The table below lists the basal-plane Drude plasma energy and product of resistivity and mean free path of 6 elemental crystals, all calculated with PW91 in SIESTA 5.4.2.

| crystal | structure | basal-plane Drude plasma energy (eV) | resistivity × mean free path (×10⁻¹⁶ Ω m²) |
|---|---|---|---|
| Al | I4_1/amd | 11.84 | 4.89 |
| Tc | hcp | 7.43 | 4.94 |
| Si | I4_1/amd | 10.30 | 6.40 |
| Zn | hcp | 8.20 | 9.62 |
| Cd | hcp | 7.91 | 10.46 |
| Na | hcp | 6.15 | 13.98 |

The largest product of resistivity and mean free path belongs to Na (13.98 ×10⁻¹⁶ Ω m²), the smallest to Al (4.89 ×10⁻¹⁶ Ω m²). As a rule, though with exceptions, the basal-plane Drude plasma energy is lower where the product of resistivity and mean free path is larger. Zn and Tc go against this. Zn has the larger product of resistivity and mean free path of the two (9.62 ×10⁻¹⁶ Ω m² against 4.94 ×10⁻¹⁶ Ω m²), yet its basal-plane Drude plasma energy is higher: 8.20 eV against 7.43 eV. Look at Al and Tc: product of resistivity and mean free path of 4.89 ×10⁻¹⁶ Ω m² and 4.94 ×10⁻¹⁶ Ω m², nearly equal, basal-plane Drude plasma energy of 11.84 eV and 7.43 eV, clearly not.